Listed here are 9 point defects in crystals that contain aluminium together with their maximum gap near the Fermi level and substitution energy. All values were obtained from PBE calculations carried out in ABINIT.

| crystal | crystal structure | defect | max. gap near the Fermi level (eV) | substitution energy (eV) |
|---|---|---|---|---|
| AlBN2 | P3m1 | Mg-doped, cell of 36 atoms | 4.144 | 3.502 |
| InAlN2 | P3m1 | Ga-doped, cell of 36 atoms | 0.585 | 1.658 |
| TaAlO4 | I4_1md | Zn-doped, cell of 36 atoms | 2.793 | 5.636 |
| Al3Ga2InN6 | Cm | Mg-doped, cell of 24 atoms | 1.894 | 1.187 |
| AlInO3 | Cm | Si-doped, cell of 30 atoms | 1.226 | 1.905 |
| AlInP2 | P3m1 | Pb-doped, cell of 36 atoms | 0.336 | 1.991 |
| Al2O3 | R-3c | W-doped, cell of 40 atoms | 3.519 | 6.649 |
| Al2Ga2SiO8 | C2/m | Ge-doped, cell of 26 atoms | 2.382 | 2.774 |
| AlGaO3 | R32 | Sn-doped, cell of 40 atoms | 2.869 | 6.068 |

Of the crystals listed, W-doped Al2O3 has the highest substitution energy, at 6.649 eV, and Mg-doped Al3Ga2InN6 has the lowest, at 1.187 eV. A higher substitution energy tends to go with a larger maximum gap near the Fermi level, although the relation is not strict. Compared with Mg-doped Al3Ga2InN6, Pb-doped AlInP2 has a higher substitution energy (1.991 eV versus 1.187 eV) but a smaller maximum gap near the Fermi level (0.336 eV versus 1.894 eV), contrary to the general pattern. A further exception is Sn-doped AlGaO3, whose substitution energy of 6.068 eV is higher than the 3.502 eV of Mg-doped AlBN2, yet whose maximum gap near the Fermi level of 2.869 eV is smaller than that of Mg-doped AlBN2 (4.144 eV). Taken as a group, the 4 crystals that contain indium average 1.685 eV in substitution energy. The others average 4.926 eV.

Only neutral defects are treated, and the energies assume exchange of atoms with the pure elements.